For 11 crystals that contain copper, I ran MACE-MPA-0 calculations in MACE 0.3.16 and collected the volume per atom and density in the table below. The mean atomic mass is given by the composition, so it does not come out of the calculations.

```
crystal          structure  volume per atom (Å³)  mean atomic mass (u)  density (g/cm³)
La2CuRuSb4           P-4m2                 25.39                 116.2              7.6
MgCdCu4Si2Se8           Pm                 22.92                  67.4              4.9
Cu4Hg2GePbSe2S6         Cm                 22.52                  80.3              5.9
Cu2Ag2BrCl3           Pmm2                 20.47                  66.1              5.4
TmCuAs2             P4/nmm                 18.46                  95.6              8.6
InCu                P4/nmm                 18.35                  89.2              8.1
NdCuO2                R-3m                 17.55                  59.9              5.7
TiCu2Au             P4/mmm                 14.62                  93.0             10.6
Al2NiCu5              R-3m                 12.29                  53.8              7.3
NiCu                  R-3m                 11.37                  61.1              8.9
Ti2AlCuO6               R3                 10.12                  28.2              4.6
```

There is a tendency for the volume per atom to be larger where the mean atomic mass is higher. An exception to this is TiCu2Au compared with Cu2Ag2BrCl3. Its mean atomic mass is higher (93.0 u against 66.1 u), and still its volume per atom (14.62 Å³) is smaller than that of Cu2Ag2BrCl3 (20.47 Å³).